The table below lists the longitudinal speed of sound and Poisson's ratio of 12 crystals that contain magnesium, all calculated with MACE-MPA-0 in MACE.

```
crystal      structure  longitudinal speed of sound (km/s)  Poisson's ratio
Mg2ZnCdAgAu       P3m1                                 3.2           0.3915
MgCuO2              Cm                                 6.2           0.3871
MgZn8CdO10        P3m1                                 5.7           0.3645
Mg2SiGeAs4         I-4                                 4.9           0.3377
Mg3Zn5Te8           Pm                                 3.7           0.3178
Na4Mg4Sb3P          Cm                                 4.0           0.3048
MgTiTa2O8           P2                                 6.1           0.2946
Mg2ZrHfO6           R3                                 6.4           0.2826
MgSc2GeO6       P2_1/c                                 7.8           0.2710
MgFeCo2         P4/mmm                                 5.8           0.2704
Mg2Sb3AsO12       Cmm2                                 7.3           0.2547
LuMgNO          P4/mmm                                 6.8           0.1926
```

The longitudinal speed of sound ranged from 3.2 km/s for Mg2ZnCdAgAu up to 7.8 km/s for MgSc2GeO6. In most cases, a crystal with a higher Poisson's ratio showed a lower longitudinal speed of sound.

One case ran the other way: MgCuO2, with the higher Poisson's ratio (0.3871 against 0.3048 for Na4Mg4Sb3P), had a longitudinal speed of sound of 6.2 km/s, higher than the 4.0 km/s of Na4Mg4Sb3P. The longitudinal speed of sound of MgSc2GeO6 (7.8 km/s) differed clearly from that of MgFeCo2 (5.8 km/s), even though their Poisson's ratio was nearly equal (0.2710 and 0.2704).